**Calculated values of maximum shift of a host atom, outward shift of the neighbours and defect formation energy for calcium vacancies**

Listed below are 7 calcium vacancies. For each, the maximum shift of a host atom, outward shift of the neighbours and defect formation energy were obtained by calculation with PBE in the unnamed plane-wave code.

```
crystal     crystal structure                                      defect  max. shift of a host atom (Å)  mean outward shift of neighbours (Å)  defect formation energy (eV)
CaCrO4               I4_1/amd                Ca vacancy, cell of 35 atoms                           0.08                                   0.1                         10.86
CaClF                P6_3/mmc                Ca vacancy, cell of 23 atoms                           0.35                                   0.3                         10.72
CaMgHf2P4              P4/mmm                Ca vacancy, cell of 31 atoms                           0.20                                  −0.1                          4.23
Ca4LiGaAs4                 Cm  Ca vacancy (6-fold site), cell of 29 atoms                           0.33                                   0.1                          4.23
Ca3Al2Ge2                Immm  Ca vacancy (7-fold site), cell of 34 atoms                           0.43                                   0.0                          2.16
CaCu5                  P6/mmm                Ca vacancy, cell of 35 atoms                           0.21                                   0.0                          1.72
CaLaSn               P6_3/mmc                Ca vacancy, cell of 35 atoms                           0.39                                  −0.2                          0.82
```

Crystals with a higher defect formation energy tend to have a larger outward shift of the neighbours as well. An exception is the Ca vacancy in CaMgHf2P4 compared with the Ca vacancy in Ca3Al2Ge2. Although the Ca vacancy in CaMgHf2P4 has the higher defect formation energy, 4.23 eV against 2.16 eV, its outward shift of the neighbours of −0.1 Å is smaller than the 0.0 Å of the Ca vacancy in Ca3Al2Ge2. Of all crystals listed, the Ca vacancy in CaCrO4 has the highest defect formation energy (10.86 eV) and the Ca vacancy in CaLaSn the lowest (0.82 eV). The defect energies are for neutral defects, with atoms exchanged with the pure elements.